The table lists the mean nearest-neighbour distance, Young's modulus, effective electron mass and bulk modulus of 8 crystals that contain arsenic, calculated with PBE in VASP 6.6.1.

| crystal | structure | mean nearest-neighbour distance (Å) | Young's modulus (GPa) | electron mass (mₑ) | bulk modulus (GPa) |
|---|---|---|---|---|---|
| Al3InSbAs3 | R3m | 2.55 | 81.8 | 0.080 | 57 |
| Al3InSbAs2P | Pmm2 | 2.48 | 86.5 | 0.097 | 60 |
| Al4As3P | P3m1 | 2.44 | 101.4 | 0.342 | 71 |
| Ga2In3AsP4 | R3m | 2.49 | 88.7 | 0.035 | 61 |
| Al3Ga2Sb3As2 | Cm | 2.56 | 80.5 | 0.043 | 53 |
| AlGa2As2P | Imm2 | 2.42 | 107.2 | 0.072 | 68 |
| Al2Ga2SbAs2P | P2 | 2.47 | 94.9 | 0.067 | 62 |
| TaPbAsO6 | P312 | 1.97 | 112.5 | 0.524 | 102 |

As a rule, the Young's modulus falls as the mean nearest-neighbour distance rises, although individual crystals deviate. Compare Ga2In3AsP4 and Al3InSbAs2P: the mean nearest-neighbour distance is 2.49 Å for Ga2In3AsP4 and 2.48 Å for Al3InSbAs2P, so Ga2In3AsP4 has the larger mean nearest-neighbour distance. Its Young's modulus is nevertheless higher, at 88.7 GPa against 86.5 GPa. Across the table, Al3Ga2Sb3As2 is at the top end of the mean nearest-neighbour distance range with 2.56 Å, and TaPbAsO6 is at the bottom end with 1.97 Å.